The table below listed the maximum shift of a host atom and outward shift of the neighbours of 7 point defects in crystals that contain nitrogen, all calculated with MACE-MPA-0 in MACE.

```
crystal   crystal structure                                                                      defect  max. shift of a host atom (Å)  mean outward shift of neighbours (Å)
Mg3Al2N4               C2/c                                  Mg vacancy (6-fold site), cell of 35 atoms                            2.2                                -0.348
Ti2NbN3                C2/m                                   N vacancy (site 3 of 4), cell of 23 atoms                            0.1                                 0.027
Si3Ge3N8                P-6                                  N vacancy (next to 3 Si), cell of 27 atoms                            0.1                                -0.067
ZrTi5N6                C2/m                           Zr-on-Ti antisite (site 1 of 3), cell of 24 atoms                            0.1                                 0.070
Al5BN6                   R3                                                 B vacancy, cell of 47 atoms                            0.7                                 0.436
GaInN2                 P3m1                           In-on-Ga antisite (site 1 of 4), cell of 48 atoms                            0.2                                 0.163
VAlHN2                P-6m2  V-on-Al antisite, +2% biaxial strain in the (0001) plane, cell of 35 atoms                            0.2                                 0.009
```

Sorting the crystals by outward shift of the neighbours left their maximum shift of a host atom values in no recognisable order.